# Calculated Fermi velocity and volume per atom of crystals of two elements

Listed here are 6 crystals of two elements with their Fermi velocity and volume per atom, all calculated at the vdW-DF-cx level using VASP 6.6.1.

| crystal | structure | mean Fermi velocity (×10⁵ m/s) | volume per atom (Å³) |
|---|---|---|---|
| MnW | Cmmm | 4.5 | 13.42 |
| TiCo | CsCl type | 3.2 | 12.73 |
| ZrIr3 | Cu3Au type | 5.2 | 15.35 |
| FeCo | Cmmm | 3.4 | 10.94 |
| TiAg | CsCl type | 2.9 | 16.94 |
| NiCu | R-3m | 3.5 | 10.86 |

The volume per atom and the Fermi velocity do not appear to be related here in any clear way. The Fermi velocity ranges from 2.9 ×10⁵ m/s for TiAg to 5.2 ×10⁵ m/s for ZrIr3.